Point defects in crystals that contain tin: change in volume per atom, distance to the site's neighbours and maximum gap near the Fermi level

This screening covers 18 point defects in crystals that contain tin. For each crystal, the change in volume per atom, distance to the site's neighbours and maximum gap near the Fermi level were computed at the r2SCAN+D3(BJ) level using the unnamed plane-wave code.

| crystal | crystal structure | defect | change in volume (%) | mean distance to neighbours (Å) | max. gap near the Fermi level (eV) |
|---|---|---|---|---|---|
| Al2Ga2SnO8 | C2/m | 6.25% Cl | 7.322 | 2.4627 | 2.9 |
| TiSnSe2S2 | P3m1 | Sb-doped, cell of 24 atoms | 3.074 | 2.6376 | 0.3 |
| CaSnO3 | R-3 | S-doped, cell of 40 atoms | 2.685 | 2.5065 | 3.3 |
| SnS2 | CdI2 type | Br-doped, +1.6% biaxial strain in the (0001) plane, cell of 27 atoms | 2.286 | 2.8759 | 1.6 |
| Cu2ZnSnSe4 | I-4 | Al-doped, cell of 32 atoms | 2.223 | 2.4174 | 0.4 |
| SnF4 | I4/mmm | In-doped, cell of 25 atoms | 2.112 | 2.0774 | 4.3 |
| SnO2 | Pbcn | 3.12% F | 1.513 | 2.2224 | 1.9 |
| Cu2ZnSnS4 | I-4 | Ti-doped, cell of 40 atoms | 0.969 | 2.3100 | 0.5 |
| Sn2AsPCl2 | Pm | 12.5% S | 0.372 | 2.5437 | 1.7 |
| ZrPdSn | half-Heusler | In-doped, cell of 24 atoms | 0.236 | 2.7593 | 0.6 |
| Ga2SnI6 | R3 | Bi-doped, cell of 36 atoms | 0.048 | 3.2775 | 1.8 |
| Si2SnC3 | Cm | P-doped, cell of 24 atoms | -0.691 | 1.8642 | 1.0 |
| Cd3Cu2Sn3O8 | C2 | Al-doped, cell of 32 atoms | -0.810 | 1.8127 | 0.8 |
| CdSnP2 | I-42d | Ge-doped, cell of 40 atoms | -1.250 | 2.3437 | 0.9 |
| ZnSnP2 | I-42d | Pt-doped, cell of 40 atoms | -1.603 | 2.3126 | 0.5 |
| HfSnSe2S2 | P3m1 | F-doped, cell of 24 atoms | -1.829 | 2.3378 | 1.0 |
| SnSeS | P3m1 | P-doped, cell of 27 atoms | -2.247 | 2.6059 | 0.8 |
| SnSe2 | CdI2 type | Be-doped, cell of 27 atoms | -5.906 | 2.5431 | 0.5 |

No clear trend links the distance to the site's neighbours to the change in volume per atom here. Of all crystals listed, Bi-doped Ga2SnI6 has the largest distance to the site's neighbours (3.2775 Å). Al-doped Cd3Cu2Sn3O8 has the smallest distance to the site's neighbours (1.8127 Å).